**Calculated layer spacing, ionisation energy and minimum direct gap of sheets that contain molybdenum**

Here we collect calculated layer spacing, ionisation energy and minimum direct gap for 6 sheets that contain molybdenum. The calculations used vdW-DF-cx and were run in SIESTA.

```
crystal	form	layer spacing (Å)	ionisation energy (eV)	minimum direct gap (eV)
MoTe2	2 layers	7.02	4.90	1.06
MoTeSe	2 layers	6.53	4.23	1.29
WMoS4	2 layers	6.11	5.34	1.66
MoS2	turned 180°, S over S	6.74	5.73	1.80
MoO3	2 layers	7.08	8.36	2.40
ZrMo2O8	3 layers	5.73	8.68	3.05
```

Crystals with a higher ionisation energy mostly have a larger minimum direct gap as well, though this is a tendency and not a strict rule. Compare MoTe2 with MoTeSe. Although MoTe2 has the higher ionisation energy (4.90 eV versus 4.23 eV), its minimum direct gap of 1.06 eV is smaller than the 1.29 eV of MoTeSe. The minimum direct gap ranges from 1.06 eV for MoTe2 to 3.05 eV for ZrMo2O8.